Table of densities of states near the Fermi level for crystals that contain nitrogen

Listed are 11 crystals that contain nitrogen with their densities of states near the Fermi level, as calculated by LDA+SOC in FLEUR MaX-R8.1. The crystal structures had been relaxed beforehand with PBEsol. Mean atomic masses were determined from the formulae and are not outputs of the calculations.

\begin{tabular}{lrrr}
\hline
crystal & structure & DOS within 0.2 eV of the Fermi level (states/eV per atom) & mean atomic mass (u) \\
\hline
TiNbCN & P4/mmm & 0.363 & 41.7 \\
ScN & rock salt & 0.032 & 29.5 \\
HfNbCN & P4/mmm & 0.344 & 74.4 \\
ZrN & rock salt & 0.330 & 52.6 \\
TiTaN2 & P-3m1 & 0.567 & 64.2 \\
NbN & rock salt & 0.436 & 53.5 \\
ZrTaN2 & P-3m1 & 0.413 & 75.0 \\
La3YN & Pm-3m & 1.037 & 103.9 \\
La3InN & Pm-3m & 0.512 & 109.1 \\
ZrN & NiAs type & 0.376 & 52.6 \\
HfTaN2 & P-3m1 & 0.423 & 96.9 \\
\hline
\end{tabular}

A general tendency is seen: as the mean atomic mass becomes higher, the density of states near the Fermi level mostly becomes higher too. An exception is seen for HfTaN2 and TiTaN2: HfTaN2 has the higher mean atomic mass of the two (96.9 u against 64.2 u), yet its density of states near the Fermi level is lower (0.423 states/eV per atom against 0.567 states/eV per atom). Another exception is given by HfNbCN and NbN. Although HfNbCN has a higher mean atomic mass than NbN, 74.4 u versus 53.5 u, a density of states near the Fermi level of 0.344 states/eV per atom is computed for it, which is lower than the 0.436 states/eV per atom of NbN. The density of states near the Fermi level is highest for La3YN, with 1.037 states/eV per atom, and lowest for ScN, with 0.032 states/eV per atom. The series TiTaN2 0.567 states/eV per atom, ZrTaN2 0.413 states/eV per atom, HfTaN2 0.423 states/eV per atom, in which one element is exchanged down its group, shows the density of states near the Fermi level rising at some steps and falling at others.